**Electron affinity and mean nearest-neighbour distance of films with (11-20) faces that contain phosphorus**

The table lists the electron affinity and mean nearest-neighbour distance of 10 films with (11-20) faces that contain phosphorus, all calculated with PBEsol in VASP.

```
crystal            crystal structure                   film  electron affinity (eV)  mean nearest-neighbour distance (Å)
GaInSbP(11-20)                  P3m1                  8.4 Å                    3.93                               2.4878
Al2AsP(11-20)                    R3m                 15.8 Å                    4.51                               2.3772
SrZrPI(11-20)                    R3m                  8.1 Å                    2.32                               2.7103
Ga2In2Sb3P(11-20)                  –  9 Å, P at the surface                    3.92                               2.5409
In5As4P(11-20)                   R3m                  8.6 Å                    4.06                               2.5927
Mg2PCl(11-20)                  P-6m2                  9.0 Å                    3.28                               2.5685
In4CdP4Se(11-20)                 R3m                  6.3 Å                    4.60                               2.5218
Al4InAs3P2(11-20)                R3m                  8.0 Å                    4.28                               2.4053
In3AsP2(11-20)                  P3m1                  4.2 Å                    3.64                               2.5065
RbBa2PCl2(11-20)               P-6m2                  8.9 Å                    1.83                               3.0642
```

Looking at mean nearest-neighbour distance, the range runs from 2.3772 Å for Al2AsP(11-20) up to 3.0642 Å for RbBa2PCl2(11-20). As the electron affinity goes up, the mean nearest-neighbour distance mostly goes down. Take In5As4P(11-20) and In3AsP2(11-20): the electron affinity is larger for In5As4P(11-20) (4.06 eV against 3.64 eV), but the mean nearest-neighbour distance is larger (2.5927 Å against 2.5065 Å). In4CdP4Se(11-20) and GaInSbP(11-20) likewise go against the tendency. Although In4CdP4Se(11-20) has a larger electron affinity than GaInSbP(11-20) (4.60 eV and 3.93 eV), the mean nearest-neighbour distance of In4CdP4Se(11-20) is larger (2.5218 Å and 2.4878 Å).